Calculated effective electron mass and density for crystals of space group Cm that contain nitrogen

The following table gathers the effective electron mass and density of 11 crystals of space group Cm that contain nitrogen. All values come from calculations with LDA, carried out in CP2K 2026.2. The volumes obtained with LDA generally lie slightly below the measured values, and the densities therefore slightly above.

```
crystal    electron mass (mₑ)  density (g/cm³)
GaB3AsN3                  0.7            3.884
SiGeN2O                   0.5            3.885
ScAl4GaN6                 0.3            3.896
ZrSiN2O                   1.1            3.931
GaAl3N4                   0.3            4.115
Al3InN4                   0.3            4.598
GaAlN2                    0.3            4.843
ScAlInN3                  0.3            4.928
YAl3In2N6                 0.2            5.227
Ga3AlN4                   0.2            5.534
AlGaIn2N4                 0.1            6.175
```

In the table, AlGaIn2N4 has the highest density and GaB3AsN3 the lowest, with values of 6.175 g/cm³ and 3.884 g/cm³ respectively. On the whole, crystals with a higher density tend to have a smaller effective electron mass, although the trend is not without exceptions. Looking closely, ZrSiN2O and SiGeN2O do not fit the pattern. The density is 3.931 g/cm³ for ZrSiN2O and 3.885 g/cm³ for SiGeN2O, while the effective electron mass is 1.1 mₑ for ZrSiN2O and 0.5 mₑ for SiGeN2O, so the effective electron mass of ZrSiN2O is larger.